Computed density of states near the Fermi level, formation energy and volume per atom for a set of crystals that contain zinc

I calculated the density of states near the Fermi level, formation energy and volume per atom of 7 crystals that contain zinc with r2SCAN+D3(BJ), using the unnamed code, and the values are collected below. Only the mean atomic mass is not a calculated quantity here, since it follows from the formula.

| crystal | DOS within 0.2 eV of the Fermi level (states/eV per atom) | formation energy (eV/atom) | volume per atom (Å³) | mean atomic mass (u) |
|---|---|---|---|---|
| ZnCuO2 (C2/m) | 0.559 | -1.029 | 9.358 | 40.23 |
| ZnGeN2 (P-6m2) | 0.336 | 0.649 | 12.571 | 41.51 |
| Zn2Al7 (P-31m) | 0.323 | 0.027 | 15.405 | 35.51 |
| ZnCu2SnO4 (P4mm) | 0.263 | -0.876 | 14.056 | 46.90 |
| ZnSnN2 (P-6m2) | 0.230 | 0.702 | 14.548 | 53.03 |
| LiZnAuSn (F-43m) | 0.208 | -0.241 | 17.035 | 97.00 |
| ZnSnO2 (C2/m) | 0.115 | -1.204 | 13.012 | 54.02 |

Most crystals with a higher density of states near the Fermi level have a lower mean atomic mass. ZnCuO2 and Zn2Al7 go against this. ZnCuO2 has the higher density of states near the Fermi level of the two (0.559 states/eV per atom against 0.323 states/eV per atom), but its mean atomic mass of 40.23 u is higher than the 35.51 u of Zn2Al7. Averaged over the 4 crystals that contain tin, the density of states near the Fermi level is 0.204 states/eV per atom, against 0.406 states/eV per atom for the rest.